# Table of band gaps for crystals that contain chlorine

The table lists the band gaps of 7 crystals that contain chlorine, as calculated with LDA in FLEUR MaX-R8.1. Structures relaxed beforehand with PBE were used. Unlike the other values, the mean atomic mass is obtained from the formula alone.

```
crystal	mean atomic mass (u)	band gap (eV)
CuAgCl2 (P-4m2)	60.58	0.175
LiAg3Cl4 (P-43m)	59.04	1.657
Sc2PBr2Cl (Pmmm)	52.69	0.000
Al2PCl (R-3m)	30.10	0.000
Zr2NCl (P-6m2)	57.98	0.000
RbAgCl2 (P-3m1)	66.06	2.186
LaCl3 (P6_3/m)	61.31	3.627
```

A tendency is seen for the mean atomic mass to be higher in crystals whose band gap is larger. This does not hold for LiAg3Cl4 and CuAgCl2. The band gap of LiAg3Cl4 is larger, 1.657 eV against 0.175 eV, while its mean atomic mass is lower, 59.04 u against 60.58 u.